Table of formation energy and mean nearest-neighbour distance for crystals that contain bismuth

We calculated formation energy and mean nearest-neighbour distance for 8 crystals that contain bismuth. The method was SevenNet-l3i5+D3(BJ). The program was SevenNet 0.13.0. The results are listed below.

\begin{tabular}{lrrr}
\hline
crystal & structure & formation energy (eV/atom) & mean nearest-neighbour distance (Å) \\
\hline
AlGaBi2O6 & R3 & -1.90 & 2.0059 \\
Ge3SnBi4O14 & R-3m & -1.55 & 2.0312 \\
Y2NbBiO7 & Imma & -2.75 & 2.1254 \\
SrSnBi2O6 & R32 & -1.56 & 2.1420 \\
Hg3BiSbS2Cl8 & Cm & -0.81 & 2.5568 \\
Ca8BiAs3O2 & Amm2 & -1.73 & 2.5913 \\
BiSb3S6 & R3m & -0.38 & 2.7134 \\
BiSbTe2S & C2/m & -0.22 & 2.8641 \\
\hline
\end{tabular}

The mean nearest-neighbour distance ranges from 2.0059 Å for AlGaBi2O6 to 2.8641 Å for BiSbTe2S. Where the formation energy is higher, the mean nearest-neighbour distance is usually larger too. Ge3SnBi4O14 and Ca8BiAs3O2 run against this tendency. The formation energy of Ge3SnBi4O14 is higher, at −1.55 eV/atom against −1.73 eV/atom. Yet its mean nearest-neighbour distance is smaller, at 2.0312 Å against 2.5913 Å.